### Sheets that contain sulfur and their calculated band gap, electron affinity and ionisation energy

In this exercise we examine 9 sheets that contain sulfur. The table reports their band gap, electron affinity and ionisation energy, each calculated with HSEsol as implemented in VASP 6.6.1. The structures on which these results rest had been relaxed with PBE+D3(BJ) beforehand.

| crystal | form | band gap (eV) | electron affinity (eV) | ionisation energy (eV) |
|---|---|---|---|---|
| SnS2 | turned 180°, S over S | 2.207 | 5.2 | 7.370 |
| ZrHfS4 | single layer | 1.829 | 5.1 | 6.961 |
| GaS | turned 180°, S over S | 2.931 | 3.7 | 6.647 |
| WS2 | parallel, S over S | 2.246 | 3.7 | 5.963 |
| Sb2S3 | 2 layers | 0.803 | 5.1 | 5.917 |
| MoS2 | turned 180°, S over Mo | 1.787 | 4.1 | 5.886 |
| PtS2 | 5 layers | 0.746 | 5.0 | 5.725 |
| WSeS | 4 layers | 1.324 | 4.3 | 5.635 |
| Bi2S2O | single layer | 1.231 | 4.2 | 5.386 |

The largest band gap in the table belongs to GaS (2.931 eV), the smallest to PtS2 (0.746 eV). A general tendency may be observed here: the larger the band gap, the higher, as a rule, the ionisation energy. Consider, as a counterexample, GaS and SnS2. The band gap is 2.931 eV for GaS and 2.207 eV for SnS2, whereas the ionisation energy is 6.647 eV and 7.370 eV, so the ionisation energy of GaS is lower despite its larger band gap. A second exception is found in WS2 and ZrHfS4: WS2 has the larger band gap (2.246 eV against 1.829 eV), yet its ionisation energy of 5.963 eV is lower than that of ZrHfS4, which is 6.961 eV.